# Effective hole mass, effective electron mass and band gap for a set of crystals that contain silicon

The following table gathers calculated effective hole mass, effective electron mass and band gap for 9 crystals that contain silicon. The calculations were performed in VASP at the LDA level.

```json
[
  {"crystal": "ZrHf4TiSi2O16", "structure": "P-4m2", "hole mass (mₑ)": 5.93, "electron mass (mₑ)": 2.132, "band gap (eV)": 4.0},
  {"crystal": "ScNbSiGeO8", "structure": "I-4m2", "hole mass (mₑ)": 3.14, "electron mass (mₑ)": 2.086, "band gap (eV)": 3.2},
  {"crystal": "HfSiGe2O8", "structure": "C2/m", "hole mass (mₑ)": 1.52, "electron mass (mₑ)": 0.391, "band gap (eV)": 2.5},
  {"crystal": "SiGeSn2O8", "structure": "Cmm2", "hole mass (mₑ)": 1.43, "electron mass (mₑ)": 0.253, "band gap (eV)": 1.7},
  {"crystal": "Si9Ge3N16", "structure": "P1", "hole mass (mₑ)": 1.43, "electron mass (mₑ)": 0.574, "band gap (eV)": 4.1},
  {"crystal": "HfSi2SnO8", "structure": "Pmmm", "hole mass (mₑ)": 1.42, "electron mass (mₑ)": 0.520, "band gap (eV)": 2.0},
  {"crystal": "SiO2", "structure": "rutile", "hole mass (mₑ)": 1.20, "electron mass (mₑ)": 0.468, "band gap (eV)": 5.7},
  {"crystal": "SiGeS4", "structure": "I4_1/a", "hole mass (mₑ)": 0.91, "electron mass (mₑ)": 0.345, "band gap (eV)": 1.0},
  {"crystal": "Si7SnC8", "structure": "F-43m", "hole mass (mₑ)": 0.65, "electron mass (mₑ)": 0.376, "band gap (eV)": 1.4}
]
```

On the whole, crystals with a larger band gap also have a larger effective electron mass, though the tendency is not without exceptions. Compare SiO2 with ScNbSiGeO8: the band gap is larger for SiO2 (5.7 eV, against 3.2 eV), whereas the effective electron mass is smaller (0.468 mₑ, against 2.086 mₑ). At 2.132 mₑ, the effective electron mass of ZrHf4TiSi2O16 is the largest in the table, whereas that of SiGeSn2O8, at 0.253 mₑ, is the smallest.

These results do not show that all of the crystals can be made. Some of them have so far been described only on paper.